Crystals that contain palladium: minimum direct gaps from calculations

For 6 crystals that contain palladium we calculated the minimum direct gaps with LDA in VASP 6.6.1, and the table collects the results. The geometry of each crystal comes from an earlier relaxation with r2SCAN. Unlike the other columns, the mean atomic mass is fixed by the formula alone.

```json
[
  {"crystal": "CsRbPdIBr5", "structure": "Imm2", "minimum direct gap (eV)": 0.3, "mean atomic mass (u)": 94.58},
  {"crystal": "Na2PdC2", "structure": "P-3m1", "minimum direct gap (eV)": 0.8, "mean atomic mass (u)": 35.28},
  {"crystal": "CsRbPdBr5F", "structure": "Imm2", "minimum direct gap (eV)": 0.7, "mean atomic mass (u)": 82.59},
  {"crystal": "CsRbPdBr5Cl", "structure": "Imm2", "minimum direct gap (eV)": 0.5, "mean atomic mass (u)": 84.42},
  {"crystal": "Rb2PdC2", "structure": "P-3m1", "minimum direct gap (eV)": 1.5, "mean atomic mass (u)": 60.28},
  {"crystal": "Rb2PdCl6", "structure": "Fm-3m", "minimum direct gap (eV)": 1.1, "mean atomic mass (u)": 54.45}
]
```

- The minimum direct gap spans from 0.3 eV for CsRbPdIBr5 up to 1.5 eV for Rb2PdC2.
- Roughly speaking, the crystals with the higher mean atomic mass are the ones with the smaller minimum direct gap, though there are exceptions.
- One pair that breaks the pattern is Rb2PdC2 and Na2PdC2. The mean atomic mass of Rb2PdC2 is 60.28 u and that of Na2PdC2 is 35.28 u, yet the minimum direct gap of Rb2PdC2, 1.5 eV, is larger than the 0.8 eV of Na2PdC2.
- The 3 crystals that contain bromine have a mean minimum direct gap of 0.5 eV. For the rest, the mean is 1.1 eV.